Crystals with the Heusler structure: elastic constant C11, transverse speed of sound and mean nearest-neighbour distance

The table lists the elastic constant C11, transverse speed of sound and mean nearest-neighbour distance of 8 crystals with the Heusler structure, calculated with MACE-MPA-0 in MACE.

| crystal | C11 (GPa) | transverse speed of sound (km/s) | mean nearest-neighbour distance (Å) |
|---|---|---|---|
| MnInCo2 | 181.0 | 2.74 | 2.608 |
| V2MnSi | 188.4 | 1.79 | 2.497 |
| Li2LaCd | 35.6 | 1.39 | 3.124 |
| Al2CoRu | 351.0 | 4.20 | 2.540 |
| Li2LaSn | 109.2 | 2.64 | 3.032 |
| Al2NiW | 215.7 | 2.12 | 2.597 |
| CsNa2Sb | 32.2 | 1.16 | 3.499 |
| LuMgZn2 | 95.6 | 2.30 | 2.931 |

- The mean nearest-neighbour distance and the elastic constant C11 tend to move in opposite directions: a larger mean nearest-neighbour distance usually goes with a lower elastic constant C11.
- An exception is Al2CoRu, whose mean nearest-neighbour distance of 2.540 Å is larger than that of V2MnSi (2.497 Å), while its elastic constant C11, 351.0 GPa, is higher than that of V2MnSi, 188.4 GPa.
- CsNa2Sb has the largest mean nearest-neighbour distance in the table, 3.499 Å, and V2MnSi has the smallest, 2.497 Å.